For 18 crystals that contain gadolinium I computed the volume per atom and maximum atomic spin moment with PBEsol in VASP 6.6.1. The table gives the results. The mean atomic mass is not a calculated result but follows from the formula.

```
crystal,structure,mean atomic mass (u),volume per atom (Å³),max. spin moment of an atom (μB)
GdPt2,cubic Laves,182.5,18.4,6.8
GdIn3,Cu3Au type,125.4,24.0,6.8
LaGdRu6Sn4,P6/mmm,114.8,19.4,6.8
GdGa,Cmcm,113.5,23.7,6.9
GdMn,CsCl type,106.1,21.1,6.7
GdFe2,cubic Laves,89.6,15.1,7.0
GdIrSi3,I4mm,86.7,17.0,6.7
GdLuO3,P-3m1,76.0,13.2,6.8
GdC2,I4/mmm,60.4,14.0,6.7
KGdO2,R-3m,57.1,16.3,6.8
GdGaO3,R3c,55.0,11.2,6.8
LiGdAl3,I4mm,49.0,18.9,6.8
GdAlO3,R-3c,46.4,10.2,6.8
CaGdCuO4,I4mm,46.4,11.7,6.8
GdGa3O6,C2/m,46.2,12.5,6.8
KGdCo2O6,P4/mmm,41.0,10.5,6.8
GdYH2O4,Pm,39.0,11.1,6.8
NaGdTi2O6,I-42m,37.2,11.0,6.8
```

At the top of the range in volume per atom is GdIn3 with 24.0 Å³, at the bottom GdAlO3 with 10.2 Å³. Broadly, the volume per atom rises with the mean atomic mass across the table, though not in every case. GdFe2 and LiGdAl3 go against this. GdFe2 has the higher mean atomic mass of the two (89.6 u against 49.0 u), but its volume per atom of 15.1 Å³ is smaller than the 18.9 Å³ of LiGdAl3. GdPt2 and GdGa are a further exception: GdPt2 has the higher mean atomic mass (182.5 u against 113.5 u), yet its volume per atom is smaller than that of GdGa (18.4 Å³ against 23.7 Å³).

The calculations say nothing about whether each of these crystals can actually be made. Some are known only on paper.